The elastic constant C11, mean nearest-neighbour distance and Young's modulus shown below were not measured but calculated, with SevenNet-l3i5 in SevenNet, for 7 crystals that contain copper.

| crystal | structure | C11 (GPa) | mean nearest-neighbour distance (Å) | Young's modulus (GPa) |
|---|---|---|---|---|
| SrCaCu2O4 | P4/mmm | 250.61 | 2.1099 | 152.8 |
| LiZnCu2 | P4/mmm | 104.54 | 2.6161 | 81.4 |
| ScCu2IN2 | I-4m2 | 172.63 | 2.1744 | 79.9 |
| CuAuSnBi | P3m1 | 92.46 | 2.7359 | 44.9 |
| LiCuBr2 | P4/mmm | 59.41 | 2.7036 | 30.8 |
| InCuAu2 | P3m1 | 91.25 | 2.7674 | 29.8 |
| CuBr | wurtzite | 59.59 | 2.4638 | 27.3 |

Of all the crystals listed, SrCaCu2O4 has the highest elastic constant C11 (250.61 GPa) and LiCuBr2 the lowest (59.41 GPa). As a rule of thumb for this table, a higher Young's modulus mostly comes with a higher elastic constant C11, even if not every pair of crystals follows it. The comparison of LiZnCu2 with ScCu2IN2 goes against the trend. Although LiZnCu2 has the higher Young's modulus of the two, 81.4 GPa rather than 79.9 GPa, its elastic constant C11 is lower: 104.54 GPa against 172.63 GPa.